The following table contains the defect formation energy and gap between filled and empty levels of 15 point defects in crystals that contain selenium. None of the values are measured. They were obtained from calculations with PBE+D3(BJ) in GPAW 26.7.0.

| crystal | crystal structure | defect | defect formation energy (eV) | gap between filled and empty levels (eV) |
|---|---|---|---|---|
| Mo2SeS3 | P-3m1 | Mo vacancy (next to 3 S and 3 Se), cell of 35 atoms | 5.7 | 0.000 |
| WMo3Se8 | P-6m2 | Se-on-Mo antisite (site 2 of 2), cell of 36 atoms | 4.9 | 0.000 |
| Mo4TeSe4S3 | Pm | Mo vacancy (next to 3 S, 2 Se and 1 Te), cell of 23 atoms | 4.7 | 0.262 |
| WMoSe3S | P3m1 | S vacancy, cell of 23 atoms | 3.8 | 0.461 |
| WMoSeS3 | P3m1 | S vacancy (site 2 of 6), cell of 35 atoms | 3.5 | 0.459 |
| SnSe2 | CdI2 type | Se interstitial, cell of 28 atoms | 2.4 | 0.000 |
| GaSe | P6_3/mmc | Se interstitial, cell of 33 atoms | 2.0 | 0.681 |
| Sb6Te8Se | Cm | Te vacancy (site 5 of 8), cell of 29 atoms | 1.5 | 0.111 |
| Bi4Se3 | R-3m | Bi vacancy (next to 6 Se), cell of 27 atoms | 1.1 | 0.000 |
| BiSe | P-3m1 | H interstitial, cell of 37 atoms | 1.0 | 0.000 |
| Hf2Se3S | P-3m1 | Se-on-S antisite, cell of 36 atoms | 0.6 | 0.244 |
| Ga3InSe2S2 | P3m1 | Ga-on-In antisite, cell of 32 atoms | −0.3 | 0.971 |
| ZrHfSe2S2 | P-3m1 | S-on-Se antisite, cell of 24 atoms | −0.6 | 0.210 |
| SeS | P2 | O interstitial, cell of 25 atoms | −0.6 | 0.841 |
| TiSn2Se6 | P-3m1 | Li interstitial, cell of 37 atoms | −1.8 | 0.000 |

The mean gap between filled and empty levels is 0.431 eV among the 8 crystals that contain sulfur and 0.113 eV among those that do not. For the crystals listed, the defect formation energy and the gap between filled and empty levels appear to vary independently of each other. Each defect is taken to be neutral, and its energy is computed for atoms exchanged with the pure elements.